### Mean nearest-neighbour distance and Fermi velocity computed for a set of crystals of two elements

We ran PBE calculations in VASP 6.6.1 on 12 crystals of two elements and collected their mean nearest-neighbour distance and Fermi velocity in the table below.

| crystal | mean nearest-neighbour distance (Å) | mean Fermi velocity (×10⁵ m/s) |
|---|---|---|
| NiSi (P6_3/mmc) | 2.25 | 6.83 |
| CoCu (P4/nmm) | 2.47 | 3.49 |
| La2C (R-3m) | 2.60 | 3.79 |
| W2Mo (CdI2 type) | 2.75 | 7.61 |
| MgAu (NiAs type) | 2.77 | 10.21 |
| AgAs2 (I4/mmm) | 2.83 | 10.03 |
| ZrNb (P2_1/m) | 2.86 | 2.97 |
| GaSb (rock salt) | 2.90 | 11.35 |
| MgAg3 (Cu3Au type) | 2.94 | 12.02 |
| TiIn (P4/mmm) | 3.00 | 3.50 |
| BiSe (rock salt) | 3.08 | 9.38 |
| BaPb (Cmcm) | 3.44 | 3.76 |

Of all the entries, BaPb has the largest mean nearest-neighbour distance, at 3.44 Å, and NiSi has the smallest, at 2.25 Å. Knowing the Fermi velocity of a crystal here does not tell you much about its mean nearest-neighbour distance. For CoCu the Fermi velocity is 3.49 ×10⁵ m/s and the mean nearest-neighbour distance is 2.47 Å. For TiIn the Fermi velocity is almost the same, 3.50 ×10⁵ m/s, but the mean nearest-neighbour distance is 3.00 Å.